## Chlorine vacancies in crystals that contain chlorine and their outward shift of the neighbours and maximum shift of a host atom

This table covers 6 chlorine vacancies in crystals that contain chlorine. It shows the outward shift of the neighbours and maximum shift of a host atom of each. The values were computed with PBE, using GPAW.

```
crystal    crystal structure                                                               defect  mean outward shift of neighbours (Å)  max. shift of a host atom (Å)
K4I3Cl                 Pm-3m                                         Cl vacancy, cell of 31 atoms                                  0.28                           0.28
Li5CuCl6                P3m1                           Cl vacancy (site 4 of 6), cell of 35 atoms                                 −0.25                           0.63
AgCl                    Immm  Cl vacancy, +3% biaxial strain in the (110) plane, cell of 31 atoms                                 −0.74                           0.77
Ca2SnPCl3             P4/mmm                 Cl vacancy (next to 2 Ca and 2 Sn), cell of 27 atoms                                 −0.33                           0.77
ZrBrCl                P4/nmm                                         Cl vacancy, cell of 23 atoms                                 −0.81                           0.82
NaAgCl2                 P2/m                           Cl vacancy (site 3 of 4), cell of 23 atoms                                 −0.42                           1.01
```

Crystals with a larger outward shift of the neighbours mostly have a smaller maximum shift of a host atom. This is a tendency, not a strict rule. Compare the Cl vacancy in NaAgCl2 with the Cl vacancy in AgCl. The outward shift of the neighbours is larger for the Cl vacancy in NaAgCl2, at −0.42 Å against −0.74 Å. The maximum shift of a host atom of the Cl vacancy in NaAgCl2, 1.01 Å, is nevertheless larger than that of the Cl vacancy in AgCl, 0.77 Å. Of all crystals here, the Cl vacancy in K4I3Cl has the largest outward shift of the neighbours. Its value is 0.28 Å. The smallest outward shift of the neighbours is that of the Cl vacancy in ZrBrCl, at −0.81 Å.